Calculated maximum atomic spin moment and Fermi velocity of crystals that contain nickel

For 6 crystals that contain nickel, the maximum atomic spin moment and Fermi velocity were calculated with BLYP, using Quantum ESPRESSO 7.5, and are given below. All crystals were taken in structures that had already been relaxed with PBEsol.

```
crystal  structure  max. spin moment of an atom (μB)  mean Fermi velocity (×10⁵ m/s)
MnNi     CsCl type                             3.352                            3.35
FeNi        P4/mmm                             2.583                            4.73
Fe2Ni       I4/mmm                             2.481                            3.76
Ni3Pd         Pmmm                             0.705                            2.22
Ni3Cu        P-6m2                             0.658                            2.19
Al2CoNi     P4/mmm                             0.436                            4.28
```

Of the crystals in the table, MnNi had the largest maximum atomic spin moment, at 3.352 μB, and Al2CoNi the smallest, at 0.436 μB. The maximum atomic spin moments did not follow the Fermi velocities in any clear way.